Maximum atomic spin moment and density of states near the Fermi level for a set of point defects in crystals that contain nickel

Calculated maximum atomic spin moment and density of states near the Fermi level are given for 9 point defects in crystals that contain nickel. The calculations used r2SCAN and were run in the unnamed code. All calculations used geometries relaxed beforehand with PBEsol.

```
crystal,crystal structure,defect,max. spin moment of an atom (μB),DOS within 0.4 eV of the Fermi level (states/eV per atom)
MnNi9Pt2,Cmmm,"Pt vacancy, cell of 23 atoms",3.6,0.93
Fe2Co3Ni2Pt,Pmmm,12.5% Mn,3.5,0.66
MnCo4Ni3,P-4m2,"Ni vacancy (next to 8 Co, 2 Mn and 2 Ni), cell of 31 atoms",3.4,0.81
Fe8Co3Ni,Pm-3m,"In-doped, cell of 24 atoms",3.0,0.56
FeCo2NiB2,Cm,"Fe vacancy, cell of 35 atoms",2.6,0.68
CoNiPt2,Cmmm,"Ni vacancy, cell of 31 atoms",2.2,0.86
Al4CoNiPt2,Amm2,"Co-on-Al antisite (site 1 of 2), +1.5% biaxial strain in the (001) plane, cell of 32 atoms",1.8,0.39
CdNi2O4,I4_1/a,"Al-doped, cell of 28 atoms",1.0,0.29
HfCoNiSi2,C2/m,"Au-doped, cell of 30 atoms",1.0,0.42
```

A mean maximum atomic spin moment of 3.0 μB is found for the 3 crystals that contain iron, and one of 2.2 μB for the rest. In general, the maximum atomic spin moment is larger where the density of states near the Fermi level is higher. The relation is a tendency, not a rule. The Ni vacancy in CoNiPt2 and Fe2Co3Ni2Pt with 12.5% Mn do not follow this tendency. The Ni vacancy in CoNiPt2 has the higher density of states near the Fermi level (0.86 states/eV per atom against 0.66 states/eV per atom), but its maximum atomic spin moment (2.2 μB) is smaller than that of Fe2Co3Ni2Pt with 12.5% Mn (3.5 μB).